The table lists volume per atom and minimum direct gap for 15 crystals of four elements. All values were calculated with PBEsol+D3(BJ) in GPAW 26.7.0.

```
crystal,structure,volume per atom (Å³),minimum direct gap (eV)
BaCaAsI,Pmm2,44.5,0.9
CsBa2PBr2,P-6m2,36.8,1.3
CsBa2PCl2,P-6m2,34.4,1.3
Cs2AgBiBr6,Fm-3m,33.7,2.2
Cd3SnTeSe3,P3m1,30.3,0.6
GaIn2AsP2,P3m1,23.9,0.2
Li2Ga2TeSe3,C2,23.6,2.1
AlInAsP,R3m,23.4,1.3
Al2InAsP2,I-4m2,22.2,1.7
Li2Ga2TeS3,C2,21.2,2.5
AlGa2InP4,P-4m2,21.2,1.3
GaBSbP,P3m1,18.6,0.9
Al2BAsP2,I-4m2,17.6,0.6
KBa2BrO6,Fm-3m,14.6,1.5
Ba2LiBrO6,Fm-3m,12.7,0.5
```

The minimum direct gap ranges from 0.2 eV for GaIn2AsP2 to 2.5 eV for Li2Ga2TeS3. The volume per atom does not follow the minimum direct gap in any clear way here.